The table below lists the minimum optical phonon frequency and heat capacity at 300 K of 7 crystals of space group Imm2 that contain arsenic, calculated with PBEsol in VASP.

| crystal | min. optical phonon at Γ (cm⁻¹) | isobaric heat capacity at 300 K (J/(K·mol of atoms)) |
|---|---|---|
| Ga2InAs3 | 58.1 | 24 |
| AlGaInAs3 | 56.0 | 23 |
| In3AsP2 | 55.4 | 23 |
| Al2InAs3 | 64.9 | 23 |
| Ga3AsP2 | 84.6 | 22 |
| Al3AsP2 | 105.9 | 21 |
| B3Sb2As | 121.9 | 18 |

At the top of the range for minimum optical phonon frequency is B3Sb2As, with 121.9 cm⁻¹. At the bottom is In3AsP2, with 55.4 cm⁻¹. As the heat capacity at 300 K becomes higher, the minimum optical phonon frequency mostly becomes lower, with some exceptions.

Ga2InAs3 and In3AsP2 go against this tendency. The heat capacity at 300 K is higher for Ga2InAs3 (24 J/(K·mol of atoms)) than for In3AsP2 (23 J/(K·mol of atoms)), whereas the minimum optical phonon frequency of Ga2InAs3, 58.1 cm⁻¹, is higher than that of In3AsP2, 55.4 cm⁻¹. Averaged over the 4 crystals that contain indium, the minimum optical phonon frequency is 58.6 cm⁻¹. The remaining crystals average 104.1 cm⁻¹. The series Al3AsP2 105.9 cm⁻¹, Ga3AsP2 84.6 cm⁻¹, In3AsP2 55.4 cm⁻¹ differs in one element only, taken successively down its group. Along it, the minimum optical phonon frequency falls each time.